This table gives the bulk modulus, density and longitudinal speed of sound of 7 crystals that contain sulfur. Every value was computed with Stillinger-Weber using LAMMPS.

<table>
<tr><th>crystal</th><th>structure</th><th>bulk modulus (GPa)</th><th>density (g/cm³)</th><th>longitudinal speed of sound (km/s)</th></tr>
<tr><td>Zn2Cd2SeS3</td><td>Fmm2</td><td>69.0</td><td>4.8</td><td>4.9</td></tr>
<tr><td>CdS</td><td>P6_3mc</td><td>61.1</td><td>4.8</td><td>4.9</td></tr>
<tr><td>ZnCd2TeS2</td><td>Imm2</td><td>64.5</td><td>5.1</td><td>4.6</td></tr>
<tr><td>Zn2Cd2TeSeS2</td><td>P-42_1m</td><td>65.8</td><td>5.2</td><td>4.6</td></tr>
<tr><td>Cd4TeSeS2</td><td>I-4</td><td>54.0</td><td>5.4</td><td>4.2</td></tr>
<tr><td>Zn2HgTe2S</td><td>P3m1</td><td>67.5</td><td>6.4</td><td>3.9</td></tr>
<tr><td>CdHg2Te2S</td><td>Imm2</td><td>47.4</td><td>7.2</td><td>3.2</td></tr>
</table>

Longitudinal speed of sound and density tend to move in opposite directions here: where the longitudinal speed of sound is higher, the density is usually lower.